**Computed elastic constant C11 and bulk modulus across crystals that contain antimony**

The table below lists the elastic constant C11 and bulk modulus of 12 crystals that contain antimony. I calculate all values with PBE in VASP.

| crystal | C11 (GPa) | bulk modulus (GPa) |
|---|---|---|
| Nb3Sb (Pm-3n) | 315.1 | 173 |
| InAlSb2 (P-4m2) | 79.4 | 43 |
| Mg3Sb2 (P-3m1) | 72.5 | 42 |
| In5Sb3As2 (I-4m2) | 72.8 | 41 |
| WMoSb2 (P-6m2) | 190.8 | 146 |
| In5SbAsP3 (R3m) | 72.0 | 51 |
| SrCuSb (half-Heusler) | 97.6 | 46 |
| Al5SbAs3P (R3m) | 121.7 | 65 |
| Al4GaSb2As3 (R3m) | 109.3 | 58 |
| Al4SbAs3 (R3m) | 115.1 | 61 |
| Cs2AgSbBr6 (Fm-3m) | 32.5 | 21 |
| BiSb (R3m) | 77.9 | 32 |

Of all the crystals here, Nb3Sb comes out with the highest elastic constant C11 (315.1 GPa), while Cs2AgSbBr6 has the lowest (32.5 GPa). I see a tendency for the bulk modulus to be higher in crystals whose elastic constant C11 is higher. BiSb and In5SbAsP3 go against this: BiSb has the higher elastic constant C11 (77.9 GPa against 72.0 GPa), yet its bulk modulus is lower, 32 GPa against 51 GPa. The calculations do not tell us whether every one of these crystals can be made, and some are known only on paper.